### Table of density of states near the Fermi level and net spin moment per atom for crystals that contain cobalt

The following table gives calculated values for 10 crystals that contain cobalt: the density of states near the Fermi level and net spin moment per atom, obtained with PW91 in SIESTA. The geometry of each crystal was taken from a previous relaxation with PBE.

| crystal | DOS within 0.2 eV of the Fermi level (states/eV per atom) | net moment per atom (μB) |
|---|---|---|
| La2CoO4 (I4/mmm) | 0.469 | 0.3 |
| ZnCo3C (Pm-3m) | 0.787 | 0.2 |
| AlCoCu (half-Heusler) | 1.100 | 0.3 |
| Fe2Co3 (I4/mmm) | 0.671 | 2.1 |
| FeCoNi (P3m1) | 1.179 | 1.7 |
| Al5Co4Ni (P4/m) | 0.560 | 0.1 |
| MnFeCo2 (P4/mmm) | 0.508 | 2.3 |
| La2MnCoSi2 (P-4m2) | 0.897 | 0.2 |
| Co5Cu3 (P-6m2) | 0.800 | 1.0 |
| Al4Co (R-3m) | 0.512 | 0.1 |

In this table, the net spin moment per atom and the density of states near the Fermi level show no clear relation to each other.